The table below lists the transverse speed of sound, bulk modulus and density of 10 crystals of two elements, all calculated with r2SCAN in VASP.

| crystal | transverse speed of sound (km/s) | bulk modulus (GPa) | density (g/cm³) |
|---|---|---|---|
| CrB2 (P6/mmm) | 6.160 | 248.9 | 5.2 |
| SiC (I2_12_12_1) | 6.772 | 189.8 | 3.0 |
| TiSi2 (Fddd) | 5.449 | 148.9 | 4.1 |
| YPd3 (Cu3Au type) | 2.456 | 139.0 | 9.8 |
| NiSe (NiAs type) | 1.752 | 125.1 | 7.5 |
| CdPd (WC type) | 1.752 | 115.2 | 10.5 |
| ScS (rock salt) | 4.016 | 106.1 | 3.6 |
| ScCu (CsCl type) | 2.843 | 96.0 | 5.3 |
| CdP4 (P2_1/c) | 2.939 | 64.8 | 3.8 |
| LaMg (CsCl type) | 2.228 | 34.8 | 4.3 |

CrB2 and ScCu have nearly the same density, 5.2 g/cm³ and 5.3 g/cm³, but clearly different transverse speeds of sound, 6.160 km/s and 2.843 km/s. Sort the crystals by density, and their transverse speeds of sound mostly run the other way. With a density of 5.2 g/cm³, CrB2 outranks CdP4 at 3.8 g/cm³. Its transverse speed of sound, however, comes out higher: 6.160 km/s for CrB2 against 2.939 km/s for CdP4. A further counterexample comes from ScCu and LaMg. ScCu carries the higher density (5.3 g/cm³ against 4.3 g/cm³), and still its transverse speed of sound comes out higher, at 2.843 km/s compared with 2.228 km/s for LaMg.